Point defects in crystals that contain arsenic: change in volume per atom and distance to the site's neighbours

Here we look at 12 point defects in crystals that contain arsenic. For each one, the change in volume per atom and distance to the site's neighbours were calculated with PBEsol, using VASP.

```
crystal    crystal structure                                                                defect  change in volume (%)  mean distance to neighbours (Å)
TaSiAs                P4/nmm                                            Ge-doped, cell of 24 atoms                   0.6                            2.583
Ru2BiAsO6                 R3                                            Ni-doped, cell of 30 atoms                   1.3                            2.085
AlIn3As4               P-43m                                            Fe-doped, cell of 32 atoms                  -1.9                            2.390
BAsC2                   Pmm2                        12.5% O, +1% biaxial strain in the (100) plane                   6.0                            2.075
Ru4AsP                  P4mm                                            Zn-doped, cell of 24 atoms                  -0.5                            2.600
Ga2InAs3                  R3                                            Zn-doped, cell of 24 atoms                  -2.4                            2.427
In2AsP                 P-4m2                                                                25% Pb                   5.8                            2.757
FeOsSb3As                 Pm                                                               16.7% P                  -4.8                            2.635
ZnSiAs2                I-42d                                                                25% Ga                   1.0                            2.431
In4As3P                 Amm2                                                              16.7% Sn                   2.8                            2.726
GaBAsP                   R3m  Si-doped, −1.2% biaxial strain in the (0001) plane, cell of 28 atoms                   0.1                            2.269
Ga3SbAs2                  Cm                                                              8.33% Be                  -2.7                            2.323
```

The largest change in volume per atom in this table is that of BAsC2 with 12.5% O, 6.0 %, while the smallest is that of FeOsSb3As with 16.7% P, -4.8 %. Knowing the change in volume per atom of a crystal in this table tells us little about its distance to the site's neighbours.